### Results for crystals of space group Imm2 that contain tin: density and volume per atom

This table collects the density and volume per atom of 16 crystals of space group Imm2 that contain tin. Each value was calculated in VASP with rev-vdW-DF2.

| crystal | density (g/cm³) | volume per atom (Å³) |
|---|---|---|
| Si2SnC3 | 4.09 | 14.277 |
| Si4Ge2SnC3 | 4.23 | 16.182 |
| ZnCdSn2O4 | 5.82 | 17.101 |
| GeSn2C2 | 6.27 | 17.683 |
| SnC | 6.08 | 17.865 |
| VW2SnS8 | 5.80 | 18.940 |
| Sn3C2 | 6.63 | 19.041 |
| GeSn3C2 | 6.29 | 19.922 |
| W3SnSe8 | 8.12 | 22.184 |
| Ge3SnSe2S2 | 5.08 | 22.829 |
| WMoSn2Se8 | 6.90 | 23.037 |
| SnS | 5.09 | 24.599 |
| Sn4SeS3 | 5.44 | 24.799 |
| Ge3Sn | 5.30 | 26.347 |
| SiGe5Sn4 | 5.11 | 28.144 |
| Sn2Te3Se | 6.05 | 31.979 |

- No clear trend connects the density with the volume per atom among these crystals.
- A crystal's density follows from two quantities: the mean atomic mass and the volume per atom. Dividing the first, in u, by the second, in Å³, and multiplying by 1.6605 yields g/cm³.
- With a density of 6.08 g/cm³ for SnC and 6.05 g/cm³ for Sn2Te3Se, the two crystals are almost equal in this respect. Their volume per atom, however, is 17.865 Å³ and 31.979 Å³.

Calculations of this kind do not show whether all of these crystals can be made, and some of them exist only on paper.